For 13 crystals of the NiAs type, the volume per atom and lattice parameter c were calculated with PBE, using VASP 6.6.1, and are given in the following table.

```
crystal  volume per atom (Å³)   c (Å)
TaGe                    17.03  8.2628
ZrTe                    24.12  7.9340
GaP                     17.35  6.1233
RuGe                    15.72  6.0661
CdAs                    23.37  6.0464
CrP                     12.28  5.9872
AgTe                    25.46  5.8324
MnSb                    20.31  5.6004
ZnAu                    19.19  5.4593
PtGe                    17.64  5.4176
CoTe                    17.52  5.2956
NiBi                    19.89  5.2611
BP                      10.32  5.0742
```

- Of all crystals listed, AgTe has the largest volume per atom (25.46 Å³) and BP the smallest (10.32 Å³).
- A relation between the volume per atom and the lattice parameter c is not apparent from these data.
- The mean volume per atom is 13.32 Å³ over the 3 crystals that contain phosphorus and 20.03 Å³ over the remaining ones.
- For TaGe and GaP, nearly equal values of volume per atom (17.03 Å³, 17.35 Å³) are accompanied by clearly different values of lattice parameter c (8.2628 Å, 6.1233 Å).